**Poisson's ratio, volume per atom and maximum zone-centre phonon frequency without LO shift of crystals of space group P3m1**

Below are 9 crystals of space group P3m1. We calculated their Poisson's ratio, volume per atom and maximum zone-centre phonon frequency without LO shift with SevenNet-0, using SevenNet. The mean atomic mass is taken from the formula. It is not a result of the calculations.

```
crystal    Poisson's ratio  volume per atom (Å³)  max. phonon at Γ, no LO shift (cm⁻¹)  mean atomic mass (u)
NaCoCuS2             0.289                16.757                                240.41                 41.92
Li3LaSeC             0.237                16.021                                574.85                 41.79
ZrWC                 0.374                14.595                                535.93                 95.69
TiCoNiSi6            0.385                14.220                                419.01                 37.11
ZrSiC2               0.363                13.320                                807.80                 35.83
TiWC                 0.316                12.973                                630.15                 81.24
CoNiPt               0.360                12.721                                260.34                104.24
TiWN                 0.336                11.945                                618.72                 81.90
FeCo4Ni              0.296                10.878                                328.23                 58.38
```

The Poisson's ratio does not tell you much about the maximum zone-centre phonon frequency without LO shift here. We see no clear trend. TiCoNiSi6 has the highest Poisson's ratio in the table, with 0.385. Li3LaSeC has the lowest Poisson's ratio, with 0.237.